The table below lists the calculated formation energy, density and lattice parameter a of 8 crystals with the Heusler structure, obtained with MACE-MPA-0 in MACE.

```
crystal  formation energy (eV/atom)  density (g/cm³)  a (Å)
AgPd2Sn                       −0.38            10.57   6.51
CuPd2Sn                       −0.40            10.38   6.32
LiZn2Ag                       −0.18             6.66   6.26
TbGaCd2                       −0.20             8.27   7.14
NbAlMo2                       −0.04             7.96   6.38
AuPd2Sn                       −0.38            12.60   6.53
CsNa2P                        −0.17             3.22   7.56
Ga2RhRu                       −0.54            10.24   6.06
```

As a rule, though not without exceptions, a higher formation energy goes with a lower density in this table. AuPd2Sn runs against this trend. Its formation energy is higher than that of Ga2RhRu (−0.38 eV/atom against −0.54 eV/atom), yet its density is higher (12.60 g/cm³ against 10.24 g/cm³). Going down a group for a single element gives the series CuPd2Sn 10.38 g/cm³, AgPd2Sn 10.57 g/cm³, AuPd2Sn 12.60 g/cm³, along which the density increases at every step.